Crystals that contain cobalt: density, net spin moment per atom, mean nearest-neighbour distance and formation energy

For this report I calculated the density, net spin moment per atom, mean nearest-neighbour distance and formation energy of 10 crystals that contain cobalt, using r2SCAN in VASP, and the results are gathered in the table below.

```
crystal     structure  density (g/cm³)  net moment per atom (μB)  mean nearest-neighbour distance (Å)  formation energy (eV/atom)
TlCoF3         P4/mmm              7.7                      0.00                               2.2199                     -2.0678
CoRu7           P-6m2             12.0                      0.22                               2.6114                      0.0511
CoCu2SnSe4      I-42m              5.7                      0.37                               2.4280                     -0.3573
AlCoCuIr         P3m1             11.1                      0.45                               2.5143                     -0.0721
CoAu2Sn       Heusler             13.5                      0.52                               2.8392                      0.2142
BaSrCo2O6      P4/mmm              6.3                      0.59                               2.0846                     -1.9312
Co2GeO4        spinel              6.0                      0.86                               1.8640                     -1.4563
Co7W            Fm-3m             11.1                      1.10                               2.5076                      0.1482
AlCo2Ru       Heusler              8.3                      1.19                               2.5223                     -0.2733
Mn2CoPd        P4/mmm              8.5                      2.32                               2.5516                     -0.3383
```

The data suggest that the formation energy tends to increase with the density, even if not every crystal follows this. TlCoF3 goes against this. Its density is higher than that of CoCu2SnSe4 (7.7 g/cm³ against 5.7 g/cm³), yet its formation energy is lower (-2.0678 eV/atom against -0.3573 eV/atom). Looking at the density, the two ends of the range are CoAu2Sn at 13.5 g/cm³ and CoCu2SnSe4 at 5.7 g/cm³.